Table of Young's modulus, formation energy and elastic constant C12 for crystals that contain germanium

Below are 6 crystals that contain germanium with their Young's modulus, formation energy and elastic constant C12. The values come from vdW-DF-cx calculations in SIESTA.

| crystal | structure | Young's modulus (GPa) | formation energy (eV/atom) | C12 (GPa) |
|---|---|---|---|---|
| GePbO2 | P4mm | 57 | −1.25 | 84 |
| GePbSeS | R3m | 86 | −0.54 | 27 |
| BaMgGe | half-Heusler | 25 | −0.44 | 15 |
| ZnGeN2 | R3m | 196 | −0.34 | 119 |
| SiGe | zinc blende | 132 | 0.03 | 48 |
| GeSnPb2 | P-4m2 | 39 | 0.26 | 21 |

Of all the entries, GeSnPb2 has the highest formation energy, at 0.26 eV/atom. The lowest is that of GePbO2, at −1.25 eV/atom. The formation energy and the elastic constant C12 appear unrelated for these crystals.